## Volume per atom and shear modulus computed for crystals that contain fluorine

This file covers 13 crystals that contain fluorine. Their volume per atom and shear modulus are results of calculations with MACE-MPA-0 in MACE, not measured values.

| crystal | structure | volume per atom (Å³) | shear modulus (GPa) |
|---|---|---|---|
| NaF | rock salt | 13.32 | 27.95 |
| MgZn3F8 | Immm | 12.06 | 41.16 |
| CdF2 | fluorite | 13.81 | 23.21 |
| MnTlF3 | cubic perovskite | 16.18 | 26.42 |
| Na4Cl3F | Pm-3m | 21.38 | 15.29 |
| NiF2 | rutile | 11.33 | 33.20 |
| CoNiF4 | Cmmm | 11.88 | 40.29 |
| PbF2 | fluorite | 18.10 | 24.51 |
| MgMn3F8 | Immm | 13.41 | 29.96 |
| MnCoF4 | Cmm2 | 13.32 | 32.89 |
| ZrZnF6 | Fm-3m | 17.16 | 29.26 |
| RbF | zinc blende | 30.91 | 2.08 |
| NiHgF3 | cubic perovskite | 13.50 | 37.42 |

Of the crystals listed, MgZn3F8 has the highest shear modulus (41.16 GPa) and RbF the lowest (2.08 GPa). As a tendency, the volume per atom is smaller for crystals whose shear modulus is higher.

One case that departs from this is NiHgF3, whose shear modulus of 37.42 GPa exceeds the 27.95 GPa of NaF, while its volume per atom of 13.50 Å³ is larger than the 13.32 Å³ of NaF. For the 3 crystals that contain nickel, the shear modulus averages 36.97 GPa. The other crystals average 25.27 GPa.